## Density of states near the Fermi level, change in volume per atom and distance to the site's neighbours for point defects in crystals that contain gold

For this exercise, 10 point defects in crystals that contain gold were calculated with PBE in GPAW 26.7.0, and the table gives their density of states near the Fermi level, change in volume per atom and distance to the site's neighbours.

| crystal | crystal structure | defect | DOS within 0.4 eV of the Fermi level (states/eV per atom) | change in volume (%) | mean distance to neighbours (Å) |
|---|---|---|---|---|---|
| NaAu2 | cubic Laves | 25% Pt | 0.289 | −3.328 | 2.7621 |
| GaAuTe2 | P3m1 | 25% Zn | 0.254 | −1.913 | 2.7398 |
| Al5AuW2 | P4/mmm | Li-doped, cell of 32 atoms | 0.251 | −1.549 | 2.7292 |
| LuInAu2 | Heusler | Ga-doped, cell of 32 atoms | 0.371 | −0.747 | 2.9260 |
| CuAu3 | P4/mmm | Zn-doped, +1.5% biaxial strain in the (001) plane, cell of 32 atoms | 0.294 | −0.641 | 2.8374 |
| LuAu | CsCl type | 6.25% Zr | 0.584 | −0.619 | 2.9753 |
| AuSb2 | Pa-3 | 12.5% Sn | 0.429 | −0.402 | 2.8332 |
| AgAu | R-3m | 6.25% Zn | 0.281 | −0.366 | 2.9004 |
| AuSn4 | Ccce | 16.7% Ag | 0.437 | 0.400 | 2.9327 |
| Mg2Au3 | P-3m1 | 25% Pb | 0.345 | 4.184 | 3.2063 |

The highest density of states near the Fermi level in the table is that of LuAu with 6.25% Zr, at 0.584 states/eV per atom. At the other end stands Li-doped Al5AuW2, with 0.251 states/eV per atom. As a rule, the density of states near the Fermi level and the distance to the site's neighbours rise together here, although the rule need not hold for every pair. Not every pair follows this. Although AuSb2 with 12.5% Sn has a higher density of states near the Fermi level than AgAu with 6.25% Zn (0.429 states/eV per atom against 0.281 states/eV per atom), its distance to the site's neighbours is smaller (2.8332 Å against 2.9004 Å).